The table lists the calculated lattice parameter a and longitudinal speed of sound of 10 crystals with the rock-salt structure, obtained at the PET-OMAD-S level with UPET.

| crystal | a (Å) | longitudinal speed of sound (km/s) |
|---|---|---|
| LiI | 5.90 | 3.10 |
| LuN | 4.66 | 5.27 |
| SnS | 5.74 | 4.25 |
| LiF | 4.00 | 7.73 |
| SrTe | 6.61 | 3.47 |
| NaI | 6.41 | 2.67 |
| TaP | 5.02 | 5.02 |
| LiH | 3.97 | 10.17 |
| KI | 7.01 | 2.46 |
| PbTe | 6.44 | 2.82 |

Where the longitudinal speed of sound was higher, the lattice parameter a was usually smaller. Not every pair followed this tendency. SrTe had the higher longitudinal speed of sound (3.47 km/s against 2.67 km/s for NaI), yet its lattice parameter a was larger: 6.61 Å against 6.41 Å. The 3 crystals that contain lithium had a mean longitudinal speed of sound of 7.00 km/s, the rest one of 3.71 km/s.